**A table of crystals of space group P-4m2 that contain antimony with formation energy and lattice parameter a**

We ran PET-OMat-S+D3(BJ) in UPET on 7 crystals of space group P-4m2 that contain antimony. What came out is the formation energy and lattice parameter a you see in the table.

```
crystal     formation energy (eV/atom)  a (Å)
InAlSb2                         -0.034   4.49
AlGaIn2Sb4                      -0.039   4.49
Ga3InSb4                        -0.063   4.40
Ga2SbAs                         -0.162   4.18
Ga4Sb2AsP                       -0.168   4.14
Ga2SbP                          -0.178   4.09
ZrTiCo2Sb2                      -0.740   4.19
```

- Ga2SbAs and ZrTiCo2Sb2 have nearly equal lattice parameters a, 4.18 Å and 4.19 Å. Their formation energies differ clearly, -0.162 eV/atom and -0.740 eV/atom.
- Put the lattice parameter a next to the formation energy. Mostly, when one goes up, so does the other.
- Here's an exception. The lattice parameter a of ZrTiCo2Sb2, 4.19 Å, is larger than the 4.14 Å of Ga4Sb2AsP. Even so, the formation energy of ZrTiCo2Sb2 is lower: -0.740 eV/atom, where Ga4Sb2AsP has -0.168 eV/atom.
- Average the lattice parameter a over the 3 crystals that contain indium. You get 4.46 Å. Over the rest, 4.15 Å.